## Films that contain strontium: calculated ionisation energy, band gap and mean nearest-neighbour distance

For 11 films that contain strontium, the ionisation energy, band gap and mean nearest-neighbour distance were calculated with r2SCAN using VASP, and the values are given below.

```json
[
  {"crystal": "Sr4MgZnN4(100)", "crystal structure": "Cmmm", "film": "8.1 Å", "ionisation energy (eV)": 3.209, "band gap (eV)": 0.510, "mean nearest-neighbour distance (Å)": 2.164},
  {"crystal": "Sr3As4(010)", "crystal structure": "Fdd2", "film": "8.9 Å", "ionisation energy (eV)": 3.377, "band gap (eV)": 0.894, "mean nearest-neighbour distance (Å)": 2.768},
  {"crystal": "SrAgSF(100)", "crystal structure": "P4/nmm", "film": "6.1 Å", "ionisation energy (eV)": 3.694, "band gap (eV)": 0.954, "mean nearest-neighbour distance (Å)": 2.446},
  {"crystal": "SrCuSb(11-20)", "crystal structure": "P6_3/mmc", "film": "8.9 Å", "ionisation energy (eV)": 3.713, "band gap (eV)": 1.053, "mean nearest-neighbour distance (Å)": 2.747},
  {"crystal": "SrSe(110)", "crystal structure": "rock salt", "film": "6.6 Å", "ionisation energy (eV)": 3.898, "band gap (eV)": 1.553, "mean nearest-neighbour distance (Å)": 3.086},
  {"crystal": "SrHfSb2(11-20)", "crystal structure": "R-3m", "film": "4.2 Å", "ionisation energy (eV)": 4.412, "band gap (eV)": 1.177, "mean nearest-neighbour distance (Å)": 2.925},
  {"crystal": "Sr2MgWO6(100)", "crystal structure": "I4/m", "film": "5.5 Å", "ionisation energy (eV)": 4.999, "band gap (eV)": 3.064, "mean nearest-neighbour distance (Å)": 1.953},
  {"crystal": "SrCaTe2(001)", "crystal structure": "–", "film": "13 Å, Ca at the surface", "ionisation energy (eV)": 5.121, "band gap (eV)": 2.275, "mean nearest-neighbour distance (Å)": 3.222},
  {"crystal": "SrCaTi2O6(100)", "crystal structure": "I-42m", "film": "5.4 Å", "ionisation energy (eV)": 5.817, "band gap (eV)": 3.607, "mean nearest-neighbour distance (Å)": 1.955},
  {"crystal": "SrBrF(100)", "crystal structure": "P4/nmm", "film": "8.3 Å", "ionisation energy (eV)": 6.252, "band gap (eV)": 5.049, "mean nearest-neighbour distance (Å)": 2.662},
  {"crystal": "SrF2(111)", "crystal structure": "fluorite", "film": "16.6 Å", "ionisation energy (eV)": 8.097, "band gap (eV)": 7.243, "mean nearest-neighbour distance (Å)": 2.499}
]
```

Of all entries, SrF2(111) has the largest band gap, at 7.243 eV, while Sr4MgZnN4(100) has the smallest, at 0.510 eV. Where the ionisation energy is higher, the band gap is mostly larger too. This tendency is not followed by SrHfSb2(11-20) and SrSe(110). Although SrHfSb2(11-20) has the higher ionisation energy (4.412 eV, compared with 3.898 eV for SrSe(110)), its band gap of 1.177 eV is smaller than the 1.553 eV of SrSe(110). The 3 crystals that contain fluorine have a mean band gap of 4.415 eV. For the others, the mean is 1.767 eV.